The following table gives calculated values for 6 crystals of space group P3m1 that contain selenium: the band gaps, obtained with PBEsol in CP2K 2026.2. The crystal structures were relaxed beforehand with r2SCAN. Unlike the other columns, the mean atomic mass comes from the formula alone and was not calculated.

| crystal | mean atomic mass (u) | band gap (eV) |
|---|---|---|
| K3NaTeSeO8 | 34 | 3.079 |
| Zn3SeS2 | 57 | 1.358 |
| Zn8Se3S5 | 58 | 1.262 |
| MgCdSe2 | 74 | 1.069 |
| Mg3Cd3Te5Se | 94 | 0.626 |
| ZrHfSnSe6 | 96 | 0.000 |

Of the crystals in the table, K3NaTeSeO8 has the largest band gap (3.079 eV) and ZrHfSnSe6 has the smallest band gap (0.000 eV). Arranging the crystals by band gap gives precisely the opposite sequence to arranging them by mean atomic mass. Some of these crystals exist only on paper, and calculations like these do not show which of them can be made.